Each row is one of 10 point defects in crystals that contain selenium, and the columns give the maximum shift of a host atom, density of states near the Fermi level and outward shift of the neighbours. The numbers are calculated, using GFN1-xTB as implemented in tblite 0.8.0.

```json
[
  {"crystal": "NbMo3Se3S5", "crystal structure": "P3m1", "defect": "Se-on-S antisite (site 3 of 5), cell of 36 atoms", "max. shift of a host atom (Å)": 0.05, "DOS within 0.4 eV of the Fermi level (states/eV per atom)": 0.3, "mean outward shift of neighbours (Å)": 0.05},
  {"crystal": "TiMoSe2S2", "crystal structure": "P-6m2", "defect": "Se-on-S antisite, cell of 24 atoms", "max. shift of a host atom (Å)": 0.06, "DOS within 0.4 eV of the Fermi level (states/eV per atom)": 0.7, "mean outward shift of neighbours (Å)": 0.06},
  {"crystal": "PtSe2", "crystal structure": "CdI2 type", "defect": "Se-on-Pt antisite, −1.5% biaxial strain in the (0001) plane, cell of 27 atoms", "max. shift of a host atom (Å)": 0.07, "DOS within 0.4 eV of the Fermi level (states/eV per atom)": 0.5, "mean outward shift of neighbours (Å)": 0.04},
  {"crystal": "Pt3TeSe4S", "crystal structure": "Cm", "defect": "S-on-Se antisite (site 4 of 4), cell of 27 atoms", "max. shift of a host atom (Å)": 0.07, "DOS within 0.4 eV of the Fermi level (states/eV per atom)": 0.2, "mean outward shift of neighbours (Å)": -0.04},
  {"crystal": "NbWSeS3", "crystal structure": "–", "defect": "Nb vacancy, sheet, cell of 35 atoms", "max. shift of a host atom (Å)": 0.14, "DOS within 0.4 eV of the Fermi level (states/eV per atom)": 0.6, "mean outward shift of neighbours (Å)": 0.02},
  {"crystal": "NbW3SeS7", "crystal structure": "Pm", "defect": "S vacancy (site 7 of 7), cell of 23 atoms", "max. shift of a host atom (Å)": 0.20, "DOS within 0.4 eV of the Fermi level (states/eV per atom)": 0.2, "mean outward shift of neighbours (Å)": -0.14},
  {"crystal": "Zr2CuSe4", "crystal structure": "spinel", "defect": "Zr vacancy, cell of 27 atoms", "max. shift of a host atom (Å)": 0.26, "DOS within 0.4 eV of the Fermi level (states/eV per atom)": 0.4, "mean outward shift of neighbours (Å)": 0.02},
  {"crystal": "TaMo3Se8", "crystal structure": "–", "defect": "Se vacancy (site 4 of 4), sheet, cell of 35 atoms", "max. shift of a host atom (Å)": 0.28, "DOS within 0.4 eV of the Fermi level (states/eV per atom)": 0.4, "mean outward shift of neighbours (Å)": -0.11},
  {"crystal": "ZrSe3", "crystal structure": "P2_1/m", "defect": "Se vacancy (site 2 of 3), cell of 31 atoms", "max. shift of a host atom (Å)": 1.17, "DOS within 0.4 eV of the Fermi level (states/eV per atom)": 0.2, "mean outward shift of neighbours (Å)": -1.16},
  {"crystal": "NbSe2", "crystal structure": "–", "defect": "Se vacancy, sheet, cell of 35 atoms", "max. shift of a host atom (Å)": 1.45, "DOS within 0.4 eV of the Fermi level (states/eV per atom)": 1.0, "mean outward shift of neighbours (Å)": 0.41}
]
```

Roughly speaking, the crystals that have the higher density of states near the Fermi level are also the ones with the larger outward shift of the neighbours, though there are exceptions. One pair that breaks the pattern is the Nb vacancy in NbWSeS3 and the Se-on-S antisite in NbMo3Se3S5. The density of states near the Fermi level of the Nb vacancy in NbWSeS3 is 0.6 states/eV per atom and that of the Se-on-S antisite in NbMo3Se3S5 is 0.3 states/eV per atom, yet the outward shift of the neighbours of the Nb vacancy in NbWSeS3, 0.02 Å, is smaller than the 0.05 Å of the Se-on-S antisite in NbMo3Se3S5.